Crystals of space group P-6m2 and their calculated volume per atom and minimum direct gap

The table below lists the volume per atom and minimum direct gap of 7 crystals of space group P-6m2, calculated with PBEsol in GPAW.

| crystal | volume per atom (Å³) | minimum direct gap (eV) |
|---|---|---|
| Al2CO | 10.6 | 1.7 |
| NaBiS2 | 29.2 | 1.7 |
| Mg4Te3Se | 24.4 | 1.5 |
| Mg4As2S | 26.0 | 0.6 |
| Sc2ZnSnO6 | 12.0 | 0.5 |
| K4PCl | 30.2 | 0.5 |
| Al2GaInS6 | 20.4 | 0.3 |

No clear relation between the minimum direct gap and the volume per atom is apparent in these data. The largest volume per atom in the table is that of K4PCl, at 30.2 Å³, whereas Al2CO, at 10.6 Å³, has the smallest.